### Electronic permittivity and band gap for a set of crystals of three elements

The calculations used PBE in Quantum ESPRESSO 7.5 and cover 7 crystals of three elements. For each, the table gives the electronic permittivity and band gap. The crystal structures had been relaxed beforehand with a different method, LDA.

```
crystal           electronic relative permittivity  band gap (eV)
PbTiO3 (P4mm)                                7.398           1.62
BaTiO3 (P4mm)                                6.350           1.91
SrTiO3 (P4mm)                                6.184           1.95
ScAlN2 (P-6m2)                               6.115           1.77
KNbO3 (P4mm)                                 5.874           1.66
CaTiO3 (P4mm)                                5.531           2.26
Rb2TeCl6 (Fm-3m)                             3.713           2.32
```

Crystals with a larger band gap tend to have a lower electronic permittivity. The tendency does not hold for BaTiO3 and KNbO3. Although BaTiO3 has a larger band gap, 1.91 eV compared with 1.66 eV, its electronic permittivity of 6.350 is higher than the 5.874 of KNbO3. A mean electronic permittivity of 6.366 is found for the 4 crystals that contain titanium, while the other crystals average 5.234.